Values for density, mean nearest-neighbour distance and formation energy of 18 crystals of three elements come from SevenNet-0 calculations run in SevenNet 0.13.0. Mean atomic masses are from the formulas, not from the runs.

```
crystal   structure  mean atomic mass (u)  density (g/cm³)  mean nearest-neighbour distance (Å)  formation energy (eV/atom)
MgZrO3          R3c                    33            4.549                                2.065                      -3.084
ZrTi2O6        C222                    31            2.365                                1.840                      -3.056
Hf3SnO8       P-4m2                    65            9.407                                2.058                      -3.033
LaNbO4         Cmmm                    49            5.353                                2.081                      -2.917
Ce2SbO2      I4/mmm                    87            7.064                                2.560                      -2.695
MgGeO3          R32                    29            4.826                                1.950                      -2.102
MgZnO2           Cm                    30            4.101                                1.992                      -2.070
MgSb2O6     P-42_1m                    40            5.597                                1.962                      -1.680
Cs6Br4O        R-3c                   103            3.749                                3.208                      -1.669
ZrHf3S8        Amm2                    74            5.963                                2.556                      -1.390
Gd2AuBi4      P-4m2                   192           10.918                                3.079                      -0.608
Cd2TeSe       P-4m2                   108            5.417                                2.749                      -0.550
Pt6Si2Ge        P-6                   144           15.678                                2.470                      -0.543
InCu3O2        Cmme                    56            6.012                                1.932                      -0.475
ScBP2          Amm2                    29            3.130                                2.096                      -0.448
Sn5Se3S2       R-3m                    89            5.571                                2.977                      -0.426
K2MgH4       I4/mmm                    15            1.584                                2.240                      -0.299
ZnNi3B        Pm-3m                    50            7.467                                2.073                      -0.137
```

A higher mean atomic mass usually goes with a higher density. One exception is Cs6Br4O. Its mean atomic mass is higher than that of MgSb2O6 (103 u vs 40 u), but its density is lower (3.749 g/cm³ vs 5.597 g/cm³). Cs6Br4O has heavier atoms than MgSb2O6 but is still less dense. Its atoms take up more room, 45.62 Å³ against 11.99 Å³, and with density being mean atomic mass over volume per atom, that settles it. The density ranges from 1.584 g/cm³ for K2MgH4 to 15.678 g/cm³ for Pt6Si2Ge.